The following 11 crystals that contain silicon are shown with densities of states near the Fermi level. The calculations used PBE and were run in Quantum ESPRESSO 7.5. The geometries come from an earlier relaxation with PBEsol. The mean atomic mass comes from the chemical formula, not from the calculations.

```
crystal    structure  mean atomic mass (u)  DOS within 0.2 eV of the Fermi level (states/eV per atom)
Ir4SiGe         R-3m                   145                                                       0.87
Ag2SiPb     P6_3/mmc                   113                                                       0.34
TaWSi2Ge2     P4/mmm                    94                                                       0.24
CdCuSi      P6_3/mmc                    68                                                       0.39
NbSiAs        P4/nmm                    65                                                       0.20
Zr2Si3Ge          C2                    57                                                       0.33
Co3PdSi4          R3                    49                                                       0.42
TiRuSi4         R-3m                    44                                                       0.38
TiNiSi2       P4/mmm                    41                                                       0.48
TiNiSi4         R-3m                    36                                                       0.34
Ti4AlSiC2         Pm                    34                                                       0.43
```

Ir4SiGe has the highest density of states near the Fermi level in the table, 0.87 states/eV per atom. NbSiAs has the lowest density of states near the Fermi level, 0.20 states/eV per atom. The density of states near the Fermi level and the mean atomic mass show no clear relation here.